Crystals of space group R3m, calculated maximum zone-centre phonon frequency without LO shift and static permittivity

The table lists maximum zone-centre phonon frequency without LO shift and static permittivity for 9 crystals of space group R3m, calculated with PBEsol in VASP.

```
crystal      max. phonon at Γ, no LO shift (cm⁻¹)  static relative permittivity
LiCSN                                     2193.44                             4
AlGaO3                                     769.24                            13
NaNbO3                                     617.48                            62
ZnBe3Te4                                   499.40                             9
BeCd3SeS3                                  476.22                            10
Al4AsP3                                    453.84                            11
Al4As3P                                    431.25                            11
KNbS3                                      383.47                            38
Cs2TiBr3Cl3                                318.45                             8
```

The maximum zone-centre phonon frequency without LO shift does not follow the static permittivity in any clear way.